**Films with (11-20) faces: electron affinity and ionisation energy**

Calculated electron affinity and ionisation energy of 11 films with (11-20) faces. Method PBEsol, program SIESTA. Prior structure relaxation: r2SCAN.

<table>
<tr><th>crystal</th><th>crystal structure</th><th>film</th><th>electron affinity (eV)</th><th>ionisation energy (eV)</th></tr>
<tr><td>MgZn4SeS4(11-20)</td><td>R3m</td><td>7.7 Å</td><td>3.2</td><td>5.89</td></tr>
<tr><td>Cd4Te2SeS(11-20)</td><td>R3m</td><td>8.8 Å</td><td>4.1</td><td>5.56</td></tr>
<tr><td>In5P3N2(11-20)</td><td>R3m</td><td>3.9 Å</td><td>3.7</td><td>5.32</td></tr>
<tr><td>AlInSbP(11-20)</td><td>R3m</td><td>4.3 Å</td><td>3.5</td><td>5.26</td></tr>
<tr><td>Zn4HgTe5(11-20)</td><td>R3m</td><td>6.5 Å</td><td>3.5</td><td>5.24</td></tr>
<tr><td>Zr2HfS6(11-20)</td><td>P-3m1</td><td>9.4 Å</td><td>5.0</td><td>5.18</td></tr>
<tr><td>GaInAsN(11-20)</td><td>P3m1</td><td>5.6 Å</td><td>4.6</td><td>5.10</td></tr>
<tr><td>Ga4BSb2As3(11-20)</td><td>R3m</td><td>6.0 Å</td><td>4.8</td><td>4.87</td></tr>
<tr><td>Al3GaBiAs3(11-20)</td><td>R3m</td><td>10.3 Å</td><td>4.2</td><td>4.58</td></tr>
<tr><td>Ge3Sn(11-20)</td><td>R3m</td><td>8.3 Å, H-capped</td><td>3.5</td><td>4.33</td></tr>
<tr><td>NaSnP(11-20)</td><td>P6_3mc</td><td>9.8 Å</td><td>3.3</td><td>3.49</td></tr>
</table>

No clear link between ionisation energy and electron affinity appears here. Averaged over the 3 crystals that contain sulfur, ionisation energy is 5.54 eV. The remaining crystals average 4.77 eV. For Zn4HgTe5(11-20) and Zr2HfS6(11-20), ionisation energy is nearly equal at 5.24 eV and 5.18 eV, yet electron affinity is 3.5 eV and 5.0 eV.